We calculated the density and volume per atom of 14 crystals of space group P-62m that contain tellurium. The method was PBE, and the program was VASP 6.6.1. The results are in the table. No calculation was needed for the mean atomic mass. The formula fixed it.

| crystal | density (g/cm³) | mean atomic mass (u) | volume per atom (Å³) |
|---|---|---|---|
| Be7Te | 3.17 | 23.8 | 12.50 |
| Mg3Te2O | 2.31 | 57.4 | 41.15 |
| Mg5Te3 | 4.01 | 63.0 | 26.11 |
| Sn2TeO3 | 3.62 | 68.8 | 31.60 |
| B2Te3 | 6.10 | 80.9 | 22.02 |
| Bi2TeO3 | 5.06 | 98.9 | 32.49 |
| MgTe5 | 5.99 | 110.4 | 30.58 |
| ZrNbTe3 | 5.39 | 113.4 | 34.91 |
| MoTe5 | 6.17 | 122.3 | 32.93 |
| SnTe3 | 6.12 | 125.4 | 33.99 |
| BiTe5 | 7.38 | 141.2 | 31.78 |
| Bi2Te5 | 7.49 | 150.9 | 33.45 |
| Bi3Te2S | 8.34 | 152.4 | 30.35 |
| CdPb3Te2 | 7.11 | 164.9 | 38.49 |

A higher density generally went with a higher mean atomic mass. This was a tendency, not a strict rule. B2Te3 went against this. Its density was higher than that of ZrNbTe3 (6.10 g/cm³ against 5.39 g/cm³). Yet its mean atomic mass was lower: 80.9 u against 113.4 u.

ZrNbTe3 had heavier atoms than B2Te3 but a lower density. The reason was space. The volume per atom was 34.91 Å³ for ZrNbTe3 and 22.02 Å³ for B2Te3. Dividing mass by this volume put ZrNbTe3 behind. Among the crystals that contain oxygen, 3 in all, the density averaged 3.66 g/cm³. The remaining crystals averaged 6.12 g/cm³.